# Table of calculated defect formation energy, maximum shift of a host atom and gap between filled and empty levels for point defects in crystals that contain sulfur

Calculations with the unnamed plane-wave code at the r2SCAN+rVV10 level yielded the defect formation energy, maximum shift of a host atom and gap between filled and empty levels reported below for 10 point defects in crystals that contain sulfur.

| crystal | crystal structure | defect | defect formation energy (eV) | max. shift of a host atom (Å) | gap between filled and empty levels (eV) |
|---|---|---|---|---|---|
| WMoTe3S | P3m1 | Te interstitial, cell of 25 atoms | 4.202 | 0.50 | 0.00 |
| Pb7TeSeS5 | R3m | Cu interstitial, cell of 43 atoms | 1.282 | 0.25 | 0.00 |
| CdCu2SnS4 | I-42m | Cd-on-S antisite, cell of 32 atoms | 2.735 | 0.62 | 0.00 |
| CdSn5S6 | Pm | S-on-Sn antisite (site 3 of 5), cell of 24 atoms | 1.720 | 0.49 | 0.61 |
| Ge7SnSe7S | Pm | Ge interstitial, cell of 33 atoms | 1.820 | 1.27 | 0.00 |
| PtSn2Se3S3 | Cm | Pt vacancy, cell of 35 atoms | 5.277 | 0.49 | 0.00 |
| SnPb5Te4S2 | Pm | S-on-Te antisite (site 1 of 4), cell of 24 atoms | -0.345 | 0.23 | 0.52 |
| CrCuS2 | R3m | H interstitial, cell of 29 atoms | 0.986 | 0.39 | 0.02 |
| Mo2SBr2 | Cmcm | Mo interstitial, cell of 31 atoms | 3.547 | 0.35 | 0.65 |
| ZnCdSeS | Pmm2 | Se-on-S antisite, +0.75% biaxial strain in the (100) plane, cell of 32 atoms | 0.289 | 0.09 | 1.40 |

The gap between filled and empty levels tends to decrease as the maximum shift of a host atom increases, so that crystals whose maximum shift of a host atom is larger mostly show a smaller gap between filled and empty levels. Not all pairs follow the trend. For the S-on-Sn antisite in CdSn5S6, the maximum shift of a host atom is larger than for the Cu interstitial in Pb7TeSeS5 (0.49 Å against 0.25 Å), while the gap between filled and empty levels of the S-on-Sn antisite in CdSn5S6 (0.61 eV) is larger than that of the Cu interstitial in Pb7TeSeS5 (0.00 eV). For the 3 crystals that contain cadmium, the mean gap between filled and empty levels amounts to 0.67 eV, whereas the other crystals have a mean of 0.17 eV. The defects are neutral. Their energies refer to the exchange of atoms with the pure elements.